I ran PW91 calculations in FLEUR for 13 crystals of space group R-3m and collected their degree of spin polarisation near the Fermi level, density of states near the Fermi level and maximum atomic spin moment in the table below. Structure relaxation was done earlier, with PBE. The mean atomic mass in the table is not a calculated result. It follows from the formula.

| crystal | degree of spin polarisation (%) | DOS within 0.2 eV of the Fermi level (states/eV per atom) | mean atomic mass (u) | max. spin moment of an atom (μB) |
|---|---|---|---|---|
| NaTiS2 | 29.53 | 0.55 | 34 | 0.5 |
| Nb3CrN4 | 1.12 | 0.49 | 48 | 2.2 |
| FeNi | 60.05 | 0.91 | 57 | 2.6 |
| FeCo | 58.96 | 1.10 | 57 | 2.5 |
| Co3Cu | 67.87 | 1.01 | 60 | 1.7 |
| Fe2Co4SiSb | 23.95 | 0.60 | 62 | 2.7 |
| Co3Rh | 50.96 | 1.24 | 70 | 1.8 |
| Co3Pd | 71.47 | 1.16 | 71 | 1.8 |
| Fe2Co4SiPb | 24.07 | 0.62 | 73 | 2.7 |
| In2Fe3 | 49.43 | 0.93 | 79 | 2.2 |
| CrW3N4 | 14.40 | 0.44 | 82 | 2.5 |
| Ni4Pt | 77.45 | 1.65 | 86 | 0.7 |
| Co3Ir | 35.23 | 1.34 | 92 | 1.8 |

As a rule in this table, a higher density of states near the Fermi level goes together with a higher degree of spin polarisation near the Fermi level. An exception is Co3Ir: its density of states near the Fermi level is higher than that of FeNi (1.34 states/eV per atom against 0.91 states/eV per atom), yet its degree of spin polarisation near the Fermi level is lower (35.23 % against 60.05 %).